Here we collect 14 single layers. For each, the density of states near the Fermi level and net spin moment per atom were calculated with LDA, using CP2K 2026.2. We take the crystal structures as relaxed earlier with rev-vdW-DF2.

```
crystal    DOS within 0.2 eV of the Fermi level (states/eV per atom)  net moment per atom (μB)
MnNiTe2                                                        0.576                       0.9
MnInPCl                                                        0.633                       0.7
TiMnSe3                                                        0.642                       0.9
Fe2PCl                                                         0.602                       1.2
MnCrP2S6                                                       0.267                       0.7
MnOF                                                           0.256                       1.3
CrBiS2Br2                                                      0.264                       0.5
FeCl2                                                          0.802                       1.3
MnNiSe2                                                        0.504                       0.8
TiMnS2Br2                                                      0.509                       0.8
TiCrTe4                                                        0.406                       0.4
CoI2                                                           1.193                       0.3
Fe2AsCl                                                        0.427                       1.2
CrPI                                                           0.634                       0.7
```

In this table, the net spin moment per atom and the density of states near the Fermi level show no clear relation to each other. The 3 crystals that contain sulfur have a mean density of states near the Fermi level of 0.347 states/eV per atom, while the others have a mean of 0.607 states/eV per atom. Among these crystals, CoI2 has the highest density of states near the Fermi level, at 1.193 states/eV per atom, and MnOF the lowest density of states near the Fermi level, at 0.256 states/eV per atom.